Table of mean nearest-neighbour distance, maximum atomic spin moment, surface energy and work function for films with (001) faces

Values of mean nearest-neighbour distance, maximum atomic spin moment, surface energy and work function for 6 films with (001) faces. They were calculated in Quantum ESPRESSO 7.5 with PBEsol.

| crystal | crystal structure | film | mean nearest-neighbour distance (Å) | max. spin moment of an atom (μB) | surface energy (J/m²) | work function (eV) |
|---|---|---|---|---|---|---|
| Mn2Co(001) | Fmmm | 6.0 Å | 2.3897 | 1.726 | 3.35 | 5.09 |
| MnB(001) | Pnma | 6.1 Å | 1.9129 | 2.134 | 3.70 | 4.90 |
| Co2Rh(001) | Immm | 11.5 Å | 2.4693 | 1.931 | 2.66 | 4.50 |
| MnGe(001) | P2_13 | 7.0 Å | 2.4125 | 2.863 | 1.64 | 4.44 |
| CoO(001) | rock salt | 16.7 Å | 2.0342 | 2.493 | 0.52 | 4.40 |
| MnSi(001) | P2_13 | 8.9 Å | 2.3101 | 2.568 | 2.45 | 4.36 |

There is a tendency here. Crystals with a higher surface energy usually have a larger work function. MnB(001) goes against this: its surface energy is higher than that of Mn2Co(001) (3.70 J/m² against 3.35 J/m²), yet its work function is smaller (4.90 eV against 5.09 eV). Mn2Co(001) has the largest work function in the table, 5.09 eV. MnSi(001) has the smallest work function, 4.36 eV.